The table lists the distance to the site's neighbours and substitution energy of 11 point defects in crystals that contain lead. All values were calculated with r2SCAN in the unnamed code.

```
crystal      crystal structure                      defect  mean distance to neighbours (Å)  substitution energy (eV)
PbS                  rock salt  Se-doped, cell of 32 atoms                           3.0387                      0.08
Pb3O4                     Pbam  As-doped, cell of 28 atoms                           1.8808                     -0.23
Si11Pb                    P3m1  As-doped, cell of 48 atoms                           2.4560                      0.46
Pb5Te3Se2                 R-3m  Li-doped, cell of 30 atoms                           3.0349                     -0.25
Pb6Te2Se3S                P3m1  Li-doped, cell of 36 atoms                           3.0088                     -0.32
Mg2Pb4Se3S3                 Cm  As-doped, cell of 24 atoms                           2.9485                      1.84
CdPb3Te4                  R-3m  Sb-doped, cell of 32 atoms                           3.1155                      1.30
PbTiO3                    P4mm  Li-doped, cell of 30 atoms                           2.1623                      8.45
Ti3PbO7                 P2_1/m  Ge-doped, cell of 44 atoms                           2.3132                      0.81
PbO2                      Pa-3  Sn-doped, cell of 48 atoms                           2.0936                     -2.42
PbSe                 rock salt  Ni-doped, cell of 32 atoms                           3.0413                      1.78
```

Of all crystals listed, Sb-doped CdPb3Te4 has the largest distance to the site's neighbours (3.1155 Å). As-doped Pb3O4 has the smallest distance to the site's neighbours (1.8808 Å). Within this set, the substitution energy does not follow the distance to the site's neighbours in any evident way.

Only neutral defects are included. Their energies assume that atoms are exchanged with the pure elements.